Calculations with r2SCAN+D3(BJ) in GPAW 26.7.0 provide the shear modulus and elastic constant C33 of 11 crystals that contain gallium, which are given in the table below.

| crystal | shear modulus (GPa) | C33 (GPa) |
|---|---|---|
| GaP (wurtzite) | 55.81 | 204.2 |
| GaAs (wurtzite) | 47.04 | 170.6 |
| AlGa2P3 (I-4m2) | 54.71 | 142.8 |
| AlGa2As3 (I-4m2) | 46.80 | 119.3 |
| AlGaInSb3 (P3m1) | 28.21 | 113.4 |
| AlGa2Sb3 (I-4m2) | 34.61 | 88.8 |
| GaInS2 (P-6m2) | 19.59 | 39.1 |
| Ga2TeSe (P6_3mc) | 18.01 | 32.6 |
| GaIn3Se4 (P3m1) | 16.11 | 31.3 |
| Ga2TeSe (P3m1) | 17.96 | 29.9 |
| GaIn3Te4 (P3m1) | 14.09 | 26.3 |

The elastic constant C33 ranges from 26.3 GPa for GaIn3Te4 to 204.2 GPa for GaP. As the elastic constant C33 increases, the shear modulus mostly increases too.

Compare GaAs with AlGa2P3. The elastic constant C33 is higher for GaAs (170.6 GPa, against 142.8 GPa), while the shear modulus of GaAs is lower (47.04 GPa, against 54.71 GPa). Consider the series AlGa2P3 142.8 GPa, AlGa2As3 119.3 GPa, AlGa2Sb3 88.8 GPa. Only one element differs from step to step, each time the next one down its group, and the elastic constant C33 becomes smaller at each step. A mean elastic constant C33 of 29.6 GPa is found for the 3 crystals that contain tellurium, compared with 113.7 GPa for the rest.